Calculated net spin moments per atom are given for 14 crystals of four elements. The calculations used PBE and were run in CP2K. The calculations were performed on structures previously relaxed with LDA. Mean atomic masses follow from the formula of each crystal and are not results of the calculations.

| crystal | net moment per atom (μB) | mean atomic mass (u) |
|---|---|---|
| Ca2TiMnO6 (P4/mmm) | 0.30 | 27.90 |
| CdCuW2O8 (P2) | 0.08 | 55.97 |
| RbTiSeS (Pmm2) | 0.25 | 61.09 |
| Ba2TiMnO6 (P4/mmm) | 0.30 | 47.35 |
| LuFe2B2C (I4/mmm) | 0.51 | 53.38 |
| Mn6ZnCuN2 (P4/mmm) | 0.90 | 48.66 |
| RbYCuN2 (P-4m2) | 0.18 | 53.19 |
| CsTiTeSe (Pmm2) | 0.25 | 96.84 |
| Mn3Pd3Si2Ge (P-6) | 1.05 | 68.10 |
| Mn3Pd3SiGe2 (P-62m) | 1.06 | 73.05 |
| BaMnSO2 (P4/mmm) | 0.00 | 51.27 |
| Mn6ZnAgN2 (P4/mmm) | 1.08 | 53.09 |
| CsKMoF6 (F-43m) | 0.22 | 42.44 |
| Mn6ZnAuN2 (P4/mmm) | 1.08 | 62.00 |

The mean net spin moment per atom is 1.02 μB over the 3 crystals that contain zinc and 0.38 μB over all other entries. In these data the net spin moment per atom is not a useful indicator of the mean atomic mass.